Crystals of space group P-3m1 that contain tungsten: density and lattice parameter a

The rows hold 12 crystals of space group P-3m1 that contain tungsten. Their density and lattice parameter a are calculated values, obtained with optB88-vdW in CP2K. The mean atomic masses need no calculation. The formulas fix them.

| crystal | density (g/cm³) | a (Å) | mean atomic mass (u) |
|---|---|---|---|
| Nb4W5 | 14.13 | 4.568 | 143 |
| Ta4W5 | 18.01 | 4.561 | 183 |
| WMoTe4 | 8.03 | 3.615 | 132 |
| WMoSe4 | 7.69 | 3.344 | 99 |
| W2Se3S | 8.51 | 3.303 | 106 |
| WSeS | 8.15 | 3.267 | 98 |
| TaWS4 | 7.20 | 3.261 | 82 |
| WMoS4 | 6.18 | 3.192 | 68 |
| ZrW2N3 | 12.78 | 3.130 | 83 |
| HfVWC3 | 11.79 | 3.102 | 75 |
| TiAlWC | 8.26 | 3.040 | 68 |
| TaCrWC | 13.54 | 3.021 | 107 |

Where the lattice parameter a is larger, the mean atomic mass is mostly higher too. One exception is TaWS4. Its lattice parameter a is larger than that of TaCrWC, 3.261 Å against 3.021 Å. Yet its mean atomic mass is lower, 82 u against 107 u. Of the crystals, 3 contain carbon. Their mean lattice parameter a is 3.054 Å, against 3.582 Å for the others.